Minimum direct gap and electron affinity of films that contain sulfur

The table lists 8 films that contain sulfur with their minimum direct gap and electron affinity. Every value comes from my PBE0@PBE calculations in GPAW. Before these calculations I had relaxed the crystal structures with r2SCAN.

```
crystal        crystal structure    film  minimum direct gap (eV)  electron affinity (eV)
Pb3Se2S(010)                Immm   9.1 Å                      2.0                     3.2
PbSbS2Br(100)               C2/m   6.8 Å                      2.1                     4.2
AgGaS2(110)                I-42d  18.0 Å                      3.3                     3.8
BiSI(010)                   Pnma   4.2 Å                      3.7                     3.5
BPS4(100)                    I-4  10.6 Å                      4.0                     2.6
Zn5SeS4(100)                Imm2   5.7 Å                      4.2                     3.0
ZnS(110)             zinc blende   5.7 Å                      4.4                     2.9
La2SO2(10-11)              P-3m1   9.3 Å                      5.3                     0.9
```

I get the largest electron affinity for PbSbS2Br(100) (4.2 eV) and the smallest electron affinity for La2SO2(10-11) (0.9 eV). As far as I can see, electron affinity tends to drop as minimum direct gap rises in this set. I'd point out AgGaS2(110) and Pb3Se2S(010) as a counterexample. AgGaS2(110) has a minimum direct gap of 3.3 eV and Pb3Se2S(010) one of 2.0 eV, while their electron affinities are 3.8 eV and 3.2 eV, so the electron affinity of AgGaS2(110) is larger.